Calculated Fermi velocity and shear modulus of crystals that contain oxygen

The table below lists the Fermi velocity and shear modulus of 9 crystals that contain oxygen, which we calculate with PBE in SIESTA.

<table>
<tr><th>crystal</th><th>mean Fermi velocity (×10⁵ m/s)</th><th>shear modulus (GPa)</th></tr>
<tr><td>CdCoO2 (P-4m2)</td><td>1.48</td><td>14.53</td></tr>
<tr><td>CuO (zinc blende)</td><td>2.72</td><td>14.63</td></tr>
<tr><td>ZnCuO2 (R3m)</td><td>2.26</td><td>25.54</td></tr>
<tr><td>CdCuO2 (P-4m2)</td><td>4.51</td><td>35.47</td></tr>
<tr><td>LiHgO (P4/mmm)</td><td>8.58</td><td>39.22</td></tr>
<tr><td>CuPbO2 (P4/mmm)</td><td>4.08</td><td>48.05</td></tr>
<tr><td>MoSeO2 (P4/mmm)</td><td>4.62</td><td>71.66</td></tr>
<tr><td>WMoCO (P3m1)</td><td>2.97</td><td>75.79</td></tr>
<tr><td>TcO3 (ReO3 type)</td><td>7.28</td><td>117.46</td></tr>
</table>

TcO3 shows the highest shear modulus in the table, at 117.46 GPa, while CdCoO2 has the lowest, at 14.53 GPa. The table shows a tendency for Fermi velocity and shear modulus to rise together. The tendency does not hold for LiHgO and WMoCO. With 8.58 ×10⁵ m/s against 2.97 ×10⁵ m/s, LiHgO has the higher Fermi velocity, yet its shear modulus (39.22 GPa) is lower than that of WMoCO (75.79 GPa).